# Films with (100) faces that contain oxygen: minimum direct gap, electron affinity and ionisation energy

The table lists the minimum direct gap, electron affinity and ionisation energy of 19 films with (100) faces that contain oxygen, calculated with PBE in SIESTA 5.4.2. The calculations used crystal structures that had been relaxed with PBEsol.

| crystal | crystal structure | film | minimum direct gap (eV) | electron affinity (eV) | ionisation energy (eV) |
|---|---|---|---|---|---|
| WO3(100) | P4/ncc | 10.5 Å | 1.4 | 7.007 | 8.4 |
| SiGeO4(100) | Cmmm | 12.1 Å | 2.7 | 5.282 | 8.0 |
| HfO2(100) | rutile | 7.2 Å | 4.0 | 3.585 | 7.4 |
| HfSnO4(100) | Cmmm | 10.2 Å | 1.1 | 6.122 | 7.2 |
| ZrO2(100) | – | 8 Å, O at the surface | 3.6 | 3.569 | 7.1 |
| AlGaO3(100) | C2/m | 17.5 Å | 3.2 | 3.649 | 6.8 |
| TiWO5(100) | Pmn2_1 | 3.8 Å | 2.6 | 3.987 | 6.6 |
| GaInO3(100) | C2/m | 19.0 Å | 1.8 | 4.838 | 6.6 |
| YNbO4(100) | P2_1 | 5.1 Å | 2.9 | 3.769 | 6.5 |
| Sc2O3(100) | C2/m | 22.6 Å | 3.8 | 2.546 | 6.3 |
| TaNbO5(100) | Pmn2_1 | 5.8 Å | 2.4 | 3.813 | 6.0 |
| SrCaTi2O6(100) | I-42m | 8.1 Å | 2.5 | 3.489 | 6.0 |
| Sr2HfTiO6(100) | I4/m | 8.4 Å | 3.0 | 2.888 | 5.9 |
| CsCNO(100) | Pnma | 3.9 Å | 5.3 | 0.489 | 5.7 |
| SrHfO3(100) | I4/mcm | 8.6 Å | 3.9 | 1.764 | 5.6 |
| BaSrHf2O6(100) | I-42m | 11.6 Å | 3.8 | 1.762 | 5.5 |
| LaScO3(100) | Pnma | 11.5 Å | 3.8 | 1.721 | 5.4 |
| LaClO(100) | P4/nmm | 10.2 Å | 4.4 | 1.187 | 5.3 |
| SrLaGaO4(100) | I4mm | 9.6 Å | 2.7 | 1.565 | 4.2 |

Crystals with a higher ionisation energy tend to have a larger electron affinity, although not without exception. One deviation concerns HfO2(100) and GaInO3(100): with 7.4 eV against 6.6 eV, HfO2(100) has the higher ionisation energy, yet its electron affinity, 3.585 eV, is smaller than the 4.838 eV of GaInO3(100).